## Crystals of space group Cm: lattice parameter c, maximum zone-centre phonon frequency without LO shift and density

The table below collects the lattice parameter c, maximum zone-centre phonon frequency without LO shift and density of 8 crystals of space group Cm, all of them calculated with r2SCAN in VASP.

```json
[
  {"crystal": "HgCdSe2", "c (Å)": 7.54, "max. phonon at Γ, no LO shift (cm⁻¹)": 182, "density (g/cm³)": 6.7},
  {"crystal": "In4As3P", "c (Å)": 7.42, "max. phonon at Γ, no LO shift (cm⁻¹)": 301, "density (g/cm³)": 5.3},
  {"crystal": "Al4Sb2AsP", "c (Å)": 7.19, "max. phonon at Γ, no LO shift (cm⁻¹)": 412, "density (g/cm³)": 3.7},
  {"crystal": "Cu2HgSiTe3S", "c (Å)": 7.04, "max. phonon at Γ, no LO shift (cm⁻¹)": 452, "density (g/cm³)": 6.2},
  {"crystal": "Al4As3P", "c (Å)": 6.87, "max. phonon at Γ, no LO shift (cm⁻¹)": 412, "density (g/cm³)": 3.4},
  {"crystal": "Ga3SbAsP", "c (Å)": 5.75, "max. phonon at Γ, no LO shift (cm⁻¹)": 353, "density (g/cm³)": 5.1},
  {"crystal": "Al2InAsP2", "c (Å)": 5.68, "max. phonon at Γ, no LO shift (cm⁻¹)": 440, "density (g/cm³)": 3.7},
  {"crystal": "B3SbAsP", "c (Å)": 4.87, "max. phonon at Γ, no LO shift (cm⁻¹)": 763, "density (g/cm³)": 5.0}
]
```

The maximum zone-centre phonon frequency without LO shift broadly moves against the lattice parameter c, so that crystals whose lattice parameter c is larger tend to have a maximum zone-centre phonon frequency without LO shift that is lower. A departure from this tendency is seen for Cu2HgSiTe3S and Ga3SbAsP. Of the two, Cu2HgSiTe3S has the larger lattice parameter c, 7.04 Å compared with 5.75 Å, whereas its maximum zone-centre phonon frequency without LO shift, 452 cm⁻¹, is higher than the 353 cm⁻¹ of Ga3SbAsP. The maximum zone-centre phonon frequencies without LO shift range from 182 cm⁻¹ for HgCdSe2 up to 763 cm⁻¹ for B3SbAsP. A mean maximum zone-centre phonon frequency without LO shift of 509 cm⁻¹ is found for the 3 crystals that contain antimony, and of 357 cm⁻¹ for the rest.